The table gives effective hole mass, band gap and volume per atom for 9 crystals of space group C222, calculated with LDA in CP2K. The mean atomic mass column follows directly from each formula.

```
crystal       mean atomic mass (u)  hole mass (mₑ)  band gap (eV)  volume per atom (Å³)
In6AsP5                      76.56             0.1            0.3                25.329
AlGaIn4As2P4                 69.14             0.1            0.6                23.926
Al4Ga2As4PN                  49.34             0.2            0.4                19.259
Ga6AsP5                      54.01             0.2            1.4                20.104
Al6SbAs4P                    51.19             0.3            1.2                22.825
Al5InAs6                     58.27             0.3            1.5                23.096
Al6AsP5                      32.64             0.3            1.4                20.368
Y2Sc5InN8                    39.34             0.4            0.3                11.879
Al5InP6                      36.30             0.4            1.5                20.717
```

A larger volume per atom tends to go with a higher mean atomic mass, though not without exceptions. The tendency fails for Al6AsP5 and Al4Ga2As4PN: volume per atom 20.368 Å³ against 19.259 Å³, mean atomic mass 32.64 u against 49.34 u. The crystal with the larger volume per atom, Al6AsP5, has the lower mean atomic mass. Al5InP6 and Ga6AsP5 are also an exception: Al5InP6 has the larger volume per atom (20.717 Å³ against 20.104 Å³), yet its mean atomic mass is lower (36.30 u against 54.01 u). At the ends of the volume per atom range stand Y2Sc5InN8, with 11.879 Å³, and In6AsP5, with 25.329 Å³. Densities from LDA are usually slightly too high, because its volumes are slightly smaller than measured. Some of these crystals exist only on paper, and calculations like these do not tell whether all of them can be made.